Surface energy and mean nearest-neighbour distance for a set of films with (010) faces

We report the surface energy and mean nearest-neighbour distance of 11 films with (010) faces, calculated at the PBE level with CP2K 2026.2.

| crystal | crystal structure | film | surface energy (J/m²) | mean nearest-neighbour distance (Å) |
|---|---|---|---|---|
| Hg(010) | bcc | 14.1 Å | 0.111 | 3.3595 |
| CuSe2(010) | Pnnm | 15.6 Å | 0.152 | 2.4537 |
| PdTeSe(010) | C2/m | 5.9 Å | 0.545 | 2.5685 |
| CaTi2O5(010) | Pmmn | 17.6 Å | 0.649 | 1.8918 |
| TiIrO4(010) | Cmmm | 9.7 Å | 0.869 | 1.9443 |
| Sr2ZnWO6(010) | P2_1/c | 11.2 Å | 1.076 | 2.0071 |
| TiGe2(010) | Fddd | 4.3 Å | 1.357 | 2.6392 |
| HfTiSi2(010) | P2_1/m | 5.5 Å | 1.875 | 2.4989 |
| TiMo(010) | Cmmm | 7.0 Å | 2.188 | 2.6827 |
| CoWP(010) | Pnma | 5.6 Å | 2.489 | 2.2797 |
| WMo2(010) | Fmmm | 4.5 Å | 2.828 | 2.5782 |

Hg(010) shows the largest mean nearest-neighbour distance in the table, at 3.3595 Å, while CaTi2O5(010) shows the smallest, at 1.8918 Å. The surface energy does not follow the mean nearest-neighbour distance in any obvious way here. A similar mean nearest-neighbour distance does not mean a similar surface energy: PdTeSe(010) and WMo2(010) have 2.5685 Å and 2.5782 Å, but 0.545 J/m² and 2.828 J/m².